# Computed degrees of spin polarisation near the Fermi level for a set of crystals of three elements

This entry collects the degrees of spin polarisation near the Fermi level of 7 crystals of three elements. The values are results of PBE calculations performed with CP2K. All structures used here were first relaxed with PBEsol. The column of mean atomic mass is derived from the chemical formulae rather than from the calculations.

<table>
<tr><th>crystal</th><th>mean atomic mass (u)</th><th>degree of spin polarisation (%)</th></tr>
<tr><td>ZrVSe4 (P4/mmm)</td><td>76</td><td>41</td></tr>
<tr><td>CrWN2 (P-6m2)</td><td>66</td><td>56</td></tr>
<tr><td>Ti2ZnAg (P4/mmm)</td><td>67</td><td>14</td></tr>
<tr><td>Mn3Fe3Sn2 (P4mm)</td><td>71</td><td>6</td></tr>
<tr><td>FeMoB2 (Pmc2_1)</td><td>43</td><td>36</td></tr>
<tr><td>LiMnAs (P4/nmm)</td><td>46</td><td>7</td></tr>
<tr><td>Co4Si3Ge (Pm)</td><td>49</td><td>22</td></tr>
</table>

Of the crystals in the table, CrWN2 has the highest degree of spin polarisation near the Fermi level, at 56 %, and Mn3Fe3Sn2 the lowest, at 6 %. The degree of spin polarisation near the Fermi level and the mean atomic mass do not appear to be related in any systematic way here.